Calculated mean nearest-neighbour distance and surface energy for films that contain silicon

The following values of mean nearest-neighbour distance and surface energy were obtained by calculation for 9 films that contain silicon. All calculations used PET-MAD-S 1.6 as implemented in UPET.

| crystal | crystal structure | film | mean nearest-neighbour distance (Å) | surface energy (J/m²) |
|---|---|---|---|---|
| SnSiO4(100) | P-42_1m | 9.1 Å | 1.7490 | 1.08 |
| NaSi2N3(110) | Cmc2_1 | 9.5 Å | 1.8015 | 1.55 |
| TaSiGe(0001) | P3_212 | 8.9 Å | 2.5941 | 1.98 |
| TiTaSi2(100) | Immm | 5.4 Å | 2.5744 | 2.10 |
| NiPtSi2(010) | Pmc2_1 | 11.6 Å | 2.3143 | 2.28 |
| HfTa2Si6(001) | C222 | 6.6 Å | 2.5717 | 2.30 |
| YRu2Si2(100) | I4/mmm | 6.2 Å | 2.4807 | 2.44 |
| TiSi(100) | Pnma | 13.1 Å | 2.4586 | 2.66 |
| VCoSi(100) | Pnma | 11.9 Å | 2.3057 | 3.48 |

The mean nearest-neighbour distance ranges from 1.7490 Å for SnSiO4(100) to 2.5941 Å for TaSiGe(0001). A plot of the mean nearest-neighbour distance against the surface energy for these crystals would show no clear trend.